The following table gives calculated mean nearest-neighbour distance and formation energy for 11 crystals that contain silicon. The calculations used r2SCAN+D4 and were carried out in VASP 6.6.1.

```
crystal      structure  mean nearest-neighbour distance (Å)  formation energy (eV/atom)
SiO2            P3_221                                 1.61                     −3.0870
Si3N4           P6_3/m                                 1.73                     −1.3919
SiO2          I4_1/amd                                 1.76                     −2.9031
ZnSiN2             R3m                                 1.77                     −0.7311
Si2SeS3          P-3m1                                 2.33                     −0.6175
Si4Se7S           P3m1                                 2.41                     −0.4227
Zn2Si     antifluorite                                 2.52                      0.1095
SiTe2             Ibam                                 2.52                     −0.0529
MgZn7Si4         P-43m                                 2.52                      0.0807
Mg3ZnSi2         Pn-3m                                 2.68                     −0.1170
BaZnSi        P6_3/mmc                                 2.84                     −0.4549
```

In most rows, a higher formation energy is paired with a larger mean nearest-neighbour distance. Treat this as a tendency, not a rule. When Zn2Si and BaZnSi are compared, the tendency is reversed: Zn2Si has the higher formation energy, 0.1095 eV/atom against −0.4549 eV/atom, yet its mean nearest-neighbour distance is smaller, 2.52 Å against 2.84 Å. The mean nearest-neighbour distance spans a range from 1.61 Å for SiO2 (P3_221) up to 2.84 Å for BaZnSi.